### Band gap and volume per atom in crystals that contain magnesium

Calculations with PBEsol in VASP 6.6.1 gave the band gap and volume per atom of 9 crystals that contain magnesium. The table shows the results. The column for mean atomic mass does not come from the calculations. It is taken from the formula.

\begin{tabular}{lrrrr}
\hline
crystal & structure & mean atomic mass (u) & band gap (eV) & volume per atom (Å³) \\
\hline
Ca3MgOF6 & Pmn2\_1 & 25.0 & 4.8 & 13.32 \\
Mg2TiO4 & P-3m1 & 22.9 & 4.4 & 11.30 \\
Mg3ZnSe2S2 & Fmm2 & 45.0 & 2.4 & 23.37 \\
Mg2TeSe & P3m1 & 63.8 & 1.7 & 29.59 \\
Mg2CdAs2 & P-4m2 & 62.2 & 0.0 & 21.29 \\
Mg2In2HgSi & Pm & 84.5 & 0.0 & 21.87 \\
Mg2CdP2 & P-4m2 & 44.6 & 0.0 & 19.37 \\
MgNi2RhC & P4/mmm & 51.3 & 0.0 & 11.49 \\
MgNbAl2O6 & R32 & 26.7 & 0.0 & 9.36 \\
\hline
\end{tabular}

The volume per atom ranges from 9.36 Å³ for MgNbAl2O6 to 29.59 Å³ for Mg2TeSe. There is a trend between the volume per atom and the mean atomic mass. Crystals with a larger volume per atom mostly show a higher mean atomic mass. Mg3ZnSe2S2 and Mg2CdAs2 break the pattern. The volume per atom is 23.37 Å³ for Mg3ZnSe2S2 and 21.29 Å³ for Mg2CdAs2. The mean atomic mass is 45.0 u for Mg3ZnSe2S2 and 62.2 u for Mg2CdAs2, so that of Mg3ZnSe2S2 is lower. Mg2CdP2 and MgNi2RhC also break the trend. Mg2CdP2 has the larger volume per atom, 19.37 Å³ compared with 11.49 Å³. But its mean atomic mass, 44.6 u, is lower than the 51.3 u of MgNi2RhC. A mean volume per atom of 11.33 Å³ holds for the 3 crystals that contain oxygen. The other crystals have a mean volume per atom of 21.16 Å³.